Results for crystals that contain arsenic: longitudinal speed of sound, shear modulus and formation energy

The table lists longitudinal speed of sound, shear modulus and formation energy for 17 crystals that contain arsenic, calculated with PBE+D3(BJ) in CP2K.

<table>
<tr><th>crystal</th><th>longitudinal speed of sound (km/s)</th><th>shear modulus (GPa)</th><th>formation energy (eV/atom)</th></tr>
<tr><td>LiZnAs (half-Heusler)</td><td>5.0</td><td>45.36</td><td>-0.516</td></tr>
<tr><td>AlGaSbAs (Pm)</td><td>4.8</td><td>35.13</td><td>-0.206</td></tr>
<tr><td>Cd2AsCl (P3m1)</td><td>2.9</td><td>6.44</td><td>-0.352</td></tr>
<tr><td>B2SbAs (P-4m2)</td><td>6.6</td><td>104.58</td><td>0.256</td></tr>
<tr><td>Al4As3P (P-4m2)</td><td>6.3</td><td>43.20</td><td>-0.476</td></tr>
<tr><td>GaInSbAs (R3m)</td><td>3.8</td><td>22.71</td><td>-0.056</td></tr>
<tr><td>AgAsS2 (R-3m)</td><td>4.7</td><td>28.90</td><td>-0.181</td></tr>
<tr><td>Al3Ga3Sb3AsP2 (P31m)</td><td>5.1</td><td>36.79</td><td>-0.236</td></tr>
<tr><td>In3AsP2 (P3m1)</td><td>4.5</td><td>28.92</td><td>-0.206</td></tr>
<tr><td>Al4SbAs3 (Pmm2)</td><td>5.5</td><td>37.86</td><td>-0.316</td></tr>
<tr><td>AlInSbAs (P3m1)</td><td>4.3</td><td>26.59</td><td>-0.158</td></tr>
<tr><td>GaBSbAs (R3m)</td><td>5.2</td><td>56.01</td><td>0.087</td></tr>
<tr><td>InBSbAs (R3m)</td><td>4.6</td><td>40.18</td><td>0.251</td></tr>
<tr><td>Al4SbAs2P (Pm)</td><td>5.8</td><td>39.81</td><td>-0.367</td></tr>
<tr><td>Al2SbAs (P3m1)</td><td>5.1</td><td>33.67</td><td>-0.219</td></tr>
<tr><td>Al5As3P2 (R3m)</td><td>6.5</td><td>44.24</td><td>-0.495</td></tr>
<tr><td>Ga4As3P (P-43m)</td><td>5.2</td><td>45.88</td><td>-0.344</td></tr>
</table>

A higher longitudinal speed of sound mostly goes with a higher shear modulus. Not every pair follows the rule. The longitudinal speed of sound of Al4SbAs3 is higher than that of LiZnAs, 5.5 km/s against 5.0 km/s, yet its shear modulus, 37.86 GPa, is lower than that of LiZnAs, 45.36 GPa. With almost equal longitudinal speeds of sound (6.6 km/s and 6.5 km/s), B2SbAs and Al5As3P2 still differ clearly in shear modulus: 104.58 GPa against 44.24 GPa. The mean shear modulus is 66.92 GPa for the 3 crystals that contain boron and 33.96 GPa for all others. The shear modulus ranges from 6.44 GPa for Cd2AsCl to 104.58 GPa for B2SbAs. The calculations say nothing about whether all these crystals can be made, and some of them are known only on paper.